The table lists the electron affinity and mean nearest-neighbour distance of 15 films that contain sulfur, calculated with LDA in CP2K 2026.2.

```
crystal            crystal structure                    film  electron affinity (eV)  mean nearest-neighbour distance (Å)
LaSO(110)                       Cmce                  10.9 Å                    1.91                                 2.21
HgSO4(100)                    Pmn2_1                   9.8 Å                    6.44                                 1.61
PbSnS2(110)                   P4/mmm                   8.8 Å                    3.84                                 2.77
BiSbTe2S(010)                     Pm                   6.3 Å                    4.94                                 2.71
Ge2TeS(010)                       Cm                   8.0 Å                    4.24                                 2.51
Ga2Cu2Te3S(110)                    –   8 Å, S at the surface                    4.17                                 2.40
Al2CS(11-20)                     R3m                   6.8 Å                    4.01                                 1.93
Zn2SeS(11-20)                    R3m                   7.8 Å                    3.68                                 2.29
GaInSeS(100)                  Pmn2_1                   5.8 Å                    4.85                                 2.36
ZnCd4Se2S3(100)                 Imm2                   4.1 Å                    3.88                                 2.39
AlTlSeS(11-20)                   R3m                   7.3 Å                    4.70                                 2.50
Ti3Sn3Te2S10(110)                  –  8 Å, Te at the surface                    5.66                                 2.40
NaBiS2(11-20)                   R-3m                   6.1 Å                    4.31                                 2.74
Cd3Se2S(10-10)                     –  11 Å, S at the surface                    4.84                                 2.52
PbS(001)                   rock salt                  17.5 Å                    3.78                                 2.73
```

Sorting by electron affinity does not bring the mean nearest-neighbour distance into any recognisable order for this set. The electron affinity ranges from 1.91 eV for LaSO(110) to 6.44 eV for HgSO4(100).